Computed mean nearest-neighbour distance and surface energy for a set of films that contain copper

This table collects the calculated mean nearest-neighbour distance and surface energy of 13 films that contain copper. MACE serves for all calculations, which use MACE-MPA-0.

```
crystal             crystal structure    film  mean nearest-neighbour distance (Å)  surface energy (J/m²)
AlGaCu2O4(10-10)                P-3m1  10.1 Å                               1.8824                   0.75
Ni2CuSn(100)                     Ama2   4.2 Å                               2.5341                   1.09
Al6CuRu2(100)                    C2/m   4.2 Å                               2.5967                   1.52
NiCu2Ag(110)                     P4mm   3.8 Å                               2.4585                   1.24
Al2Cu(111)               antifluorite   9.9 Å                               2.4750                   1.14
AlCu(11-20)                      R-3m   9.6 Å                               2.5654                   1.08
Al7Cu(110)                       Pmmm   9.1 Å                               2.7369                   0.73
Al3CuRu(110)                     I4mm   6.6 Å                               2.5530                   1.26
CuRuBC(010)                      Amm2   7.0 Å                               1.8800                   1.42
CuPt(10-10)                      R-3m   4.7 Å                               2.5604                   1.73
In2CuAgTe2Se2(100)                 C2  12.2 Å                               2.5667                   0.47
Cu2Pt(100)                     I4/mmm   5.5 Å                               2.5115                   1.54
TiCu(110)                      P4/nmm   6.6 Å                               2.5606                   1.68
```

The entries do not reveal a consistent dependence of the surface energy on the mean nearest-neighbour distance. Ni2CuSn(100) and TiCu(110) have nearly the same mean nearest-neighbour distance (2.5341 Å and 2.5606 Å) but clearly different surface energy (1.09 J/m² and 1.68 J/m²).